Each row holds one of 8 crystals that contain carbon. The columns give band gap, density, effective electron mass and mean nearest-neighbour distance. The values come from calculations with r2SCAN in VASP 6.6.1.

<table>
<tr><th>crystal</th><th>structure</th><th>band gap (eV)</th><th>density (g/cm³)</th><th>electron mass (mₑ)</th><th>mean nearest-neighbour distance (Å)</th></tr>
<tr><td>MgGeSeC</td><td>Pmm2</td><td>0.5</td><td>4.32</td><td>0.3</td><td>2.146</td></tr>
<tr><td>Mg2Ge2SeC2S</td><td>Fmm2</td><td>0.8</td><td>3.93</td><td>0.4</td><td>2.124</td></tr>
<tr><td>In4CO4</td><td>Cmc2_1</td><td>1.5</td><td>5.32</td><td>0.2</td><td>2.088</td></tr>
<tr><td>GeSnC2</td><td>Cm</td><td>2.2</td><td>6.44</td><td>0.2</td><td>2.028</td></tr>
<tr><td>Ti2Si3C5</td><td>P3m1</td><td>1.5</td><td>3.49</td><td>0.7</td><td>1.917</td></tr>
<tr><td>Si5SnC6</td><td>Pm</td><td>1.2</td><td>4.10</td><td>0.3</td><td>1.896</td></tr>
<tr><td>CdCO3</td><td>Pnma</td><td>3.4</td><td>4.80</td><td>0.6</td><td>1.493</td></tr>
<tr><td>SiC2N4</td><td>Pn-3m</td><td>4.8</td><td>1.23</td><td>1.2</td><td>1.270</td></tr>
</table>

Split the table by whether the crystals contain silicon. The 3 that do have a mean effective electron mass of 0.7 mₑ. The others have a mean of 0.3 mₑ. In most pairs of crystals, the one with the higher density has the smaller effective electron mass. One exception is CdCO3. Its density of 4.80 g/cm³ exceeds the 4.10 g/cm³ of Si5SnC6. Its effective electron mass, 0.6 mₑ, is nevertheless larger than the 0.3 mₑ of Si5SnC6.